**Volume per atom and density of states near the Fermi level, crystals that contain antimony**

This table gives 10 crystals that contain antimony with their volume per atom and density of states near the Fermi level, calculated in the unnamed plane-wave code with r2SCAN. The mean atomic mass is fixed by the formula and is not a result of the runs.

| crystal | structure | mean atomic mass (u) | volume per atom (Å³) | DOS within 0.2 eV of the Fermi level (states/eV per atom) |
|---|---|---|---|---|
| CuPd2Sb | P3m1 | 99.54 | 17.0 | 0.39 |
| MnNiSb | half-Heusler | 78.46 | 17.0 | 0.29 |
| GaIn2SbAs2 | P3m1 | 95.16 | 28.7 | 0.06 |
| MgZn3Sb2S | P4/mmm | 70.86 | 24.0 | 0.32 |
| Ag4PbSb2 | R-3m | 126.03 | 23.1 | 0.19 |
| GaNi4Sn2Sb | I4/mmm | 82.96 | 16.9 | 0.64 |
| AgPdSnSb | P3m1 | 113.69 | 22.1 | 0.38 |
| ScSb | P6_3/mmc | 83.36 | 31.4 | 0.09 |
| NaAg4Sb2 | R-3m | 99.71 | 22.9 | 0.28 |
| Zn2CdSb2 | P-3m1 | 97.34 | 24.1 | 0.23 |

Of all entries, ScSb has the largest volume per atom, 31.4 Å³, and GaNi4Sn2Sb the smallest volume per atom, 16.9 Å³. A larger volume per atom generally goes with a lower density of states near the Fermi level here, though not in every case. One exception: the volume per atom of MgZn3Sb2S is larger than that of NaAg4Sb2, 24.0 Å³ against 22.9 Å³, yet its density of states near the Fermi level, 0.32 states/eV per atom, is higher than 0.28 states/eV per atom. Volume per atom is almost the same for CuPd2Sb and GaNi4Sn2Sb, 17.0 Å³ and 16.9 Å³, while density of states near the Fermi level differs clearly: 0.39 states/eV per atom against 0.64 states/eV per atom.